We begin with a table of 19 crystals of two elements and their density and mean nearest-neighbour distance. The values come from calculations with rVV10, carried out in Quantum ESPRESSO. Unlike the other columns, the mean atomic mass does not come from the calculations but from the formula of each crystal.

| crystal | density (g/cm³) | mean atomic mass (u) | mean nearest-neighbour distance (Å) |
|---|---|---|---|
| SiO2 (Pa-3) | 4.4 | 20.03 | 1.8428 |
| Nb2O5 (C2/m) | 4.4 | 37.97 | 1.8788 |
| SiC (wurtzite) | 3.1 | 20.05 | 1.9052 |
| GaN (wurtzite) | 5.8 | 41.87 | 1.9767 |
| Ti2O3 (R-3c) | 4.5 | 28.75 | 2.0222 |
| TaC (P6_3/mmc) | 12.0 | 96.48 | 2.1567 |
| SnO (Pmn2_1) | 5.7 | 67.35 | 2.1683 |
| ZrO2 (fluorite) | 6.0 | 41.07 | 2.2291 |
| InN (rock salt) | 8.0 | 64.41 | 2.3745 |
| PtS2 (CdI2 type) | 7.6 | 86.40 | 2.4324 |
| SiSn (R3m) | 4.3 | 73.40 | 2.5656 |
| HfS2 (CdI2 type) | 5.9 | 80.87 | 2.5665 |
| VPt (Pmma) | 14.0 | 123.01 | 2.6972 |
| SiTe2 (CdI2 type) | 5.5 | 94.43 | 2.7783 |
| Li3Sb (Fm-3m) | 3.3 | 35.65 | 2.8466 |
| ZrAg (CsCl type) | 8.0 | 99.55 | 2.9940 |
| LaP (rock salt) | 5.0 | 84.94 | 3.0435 |
| PbSe (I4/mmm) | 7.8 | 143.09 | 3.1125 |
| PbSe (CsCl type) | 8.6 | 143.09 | 3.2979 |

The density ranges from 3.1 g/cm³ for SiC to 14.0 g/cm³ for VPt. Crystals with a higher mean atomic mass tend to have a higher density as well. The tendency is not without exceptions. Compare SiTe2 with InN: the mean atomic mass of SiTe2, 94.43 u, is higher than the 64.41 u of InN, and yet the density of SiTe2, 5.5 g/cm³, is lower than that of InN, 8.0 g/cm³. SiTe2 has heavier atoms than InN, yet it is less dense. This follows from the room its atoms occupy, 28.73 Å³ per atom against 13.39 Å³, since density is the mean atomic mass divided by the volume per atom.